Point defects in crystals that contain sulfur: calculated outward shift of the neighbours, maximum shift of a host atom and defect formation energy

The table lists the outward shift of the neighbours, maximum shift of a host atom and defect formation energy of 8 point defects in crystals that contain sulfur, which we calculate with PET-OMat-S in UPET 0.3.1.

| crystal | crystal structure | defect | mean outward shift of neighbours (Å) | max. shift of a host atom (Å) | defect formation energy (eV) |
|---|---|---|---|---|---|
| LiGa2CuS4 | I-42m | Cu-on-Li antisite, cell of 32 atoms | -0.059 | 0.1 | 1.788 |
| Ga2TeS2 | I4_1md | S vacancy, cell of 29 atoms | 0.039 | 1.0 | 2.108 |
| ZnCd3Se3S | R3m | Se vacancy, cell of 31 atoms | -0.262 | 0.7 | 2.475 |
| Zn2SeS | P-4m2 | Zn-on-S antisite, cell of 32 atoms | 0.149 | 0.2 | 4.165 |
| Sn4TeSe2S5 | Cm | S vacancy (site 3 of 4), cell of 23 atoms | 0.083 | 0.5 | 1.055 |
| NbWSeS3 | – | W vacancy, sheet, cell of 35 atoms | 0.123 | 0.3 | 5.400 |
| Sc2ZnS4 | spinel | Sc vacancy, cell of 27 atoms | 0.106 | 0.2 | 8.355 |
| KNiPS4 | P4_2/mnm | K vacancy, cell of 27 atoms | 0.032 | 0.1 | 2.713 |

No clear tendency connects maximum shift of a host atom and defect formation energy in the table.

The defects carry no charge, and the energies assume exchange of atoms with the pure elements.